Computed formation energy, lattice parameter c and density of states near the Fermi level for crystals of space group Cmmm

Using VASP and vdW-DF-cx, we obtained the formation energy, lattice parameter c and density of states near the Fermi level of 6 crystals of space group Cmmm, listed in the table that follows.

\begin{tabular}{lrrr}
\hline
crystal & formation energy (eV/atom) & c (Å) & DOS within 0.2 eV of the Fermi level (states/eV per atom) \\
\hline
AlWO4 & -2.6151 & 2.83 & 0.2 \\
HfTiSe4 & -1.0750 & 3.65 & 0.1 \\
AlWSe4 & -0.2928 & 3.61 & 0.7 \\
FeCo & 0.0173 & 3.95 & 0.9 \\
MnCo & 0.1445 & 3.98 & 1.6 \\
CoRu & 0.4206 & 4.24 & 1.6 \\
\hline
\end{tabular}

As a rule, though not a strict one, the lattice parameter c increases along with the formation energy. One departure concerns AlWSe4 and HfTiSe4. With −0.2928 eV/atom, AlWSe4 has a higher formation energy than HfTiSe4 with −1.0750 eV/atom, but its lattice parameter c is smaller: 3.61 Å compared with 3.65 Å.

The lattice parameter c ranges from 2.83 Å for AlWO4 to 4.24 Å for CoRu. The 3 crystals that contain cobalt have a mean lattice parameter c of 4.06 Å, compared with 3.36 Å for the rest.